This table gives calculated density and volume per atom for 8 crystals that contain aluminium. The method is MACE-MPA-0+D3(BJ), and the calculations were done in MACE 0.3.16. No calculation lies behind the mean atomic mass. It follows directly from the formula.

\begin{tabular}{lrrr}
\hline
crystal & density (g/cm³) & mean atomic mass (u) & volume per atom (Å³) \\
\hline
Al3InSb3As (R3m) & 4.63 & 79 & 28.5 \\
AlIn5N6 (P31m) & 6.44 & 57 & 14.7 \\
AlAgS2 (I-42d) & 3.96 & 50 & 20.9 \\
TaAlO4 (Cmc2\_1) & 6.28 & 45 & 12.0 \\
Al2GaInP4 (P-42m) & 3.48 & 45 & 21.6 \\
Al2GaN3 (P6\_3mc) & 4.25 & 28 & 10.8 \\
Al3GaO6 (R32) & 4.61 & 25 & 8.9 \\
Al2O3 (Cmc2\_1) & 2.52 & 20 & 13.5 \\
\hline
\end{tabular}

As a rule here, the mean atomic mass is higher in crystals whose volume per atom is larger. Compare Al2GaInP4 with AlIn5N6. With 21.6 Å³ against 14.7 Å³, Al2GaInP4 has the larger volume per atom. Its mean atomic mass, however, is lower, at 45 u against 57 u. The 3 crystals that contain indium have a mean volume per atom of 21.6 Å³. For the others, the mean is 13.2 Å³.